Shear modulus and elastic constant C44 of crystals of space group P4/mmm

The table below lists shear modulus and elastic constant C44 for 16 crystals of space group P4/mmm, all calculated with PET-OMAD-S in UPET.

| crystal | shear modulus (GPa) | C44 (GPa) |
|---|---|---|
| ScAlN2 | 173.7 | 184 |
| WMoO6 | 120.0 | 64 |
| MoTeO6 | 109.1 | 59 |
| Ti2Al2RhRu3 | 101.7 | 93 |
| Hf2SiC | 82.2 | 47 |
| In2Pt8P | 59.8 | 54 |
| ZnAgPt2 | 51.0 | 75 |
| Al3Cu2Ir | 50.2 | 98 |
| SrMg4Si3 | 38.5 | 42 |
| SnSF2 | 35.1 | 22 |
| WMoS6 | 33.5 | 16 |
| Al7Ga | 29.8 | 34 |
| Al7Sn | 20.0 | 27 |
| Cs2AuPBr6 | 13.1 | 9 |
| AgSe3 | 10.6 | 1 |
| AlGaBi2 | 10.5 | 14 |

The shear modulus ranges from 10.5 GPa for AlGaBi2 to 173.7 GPa for ScAlN2. A higher shear modulus goes, on the whole, with a higher elastic constant C44. Against the trend, MoTeO6 combines a higher shear modulus than Al3Cu2Ir (109.1 GPa versus 50.2 GPa) with a lower elastic constant C44 (59 GPa versus 98 GPa).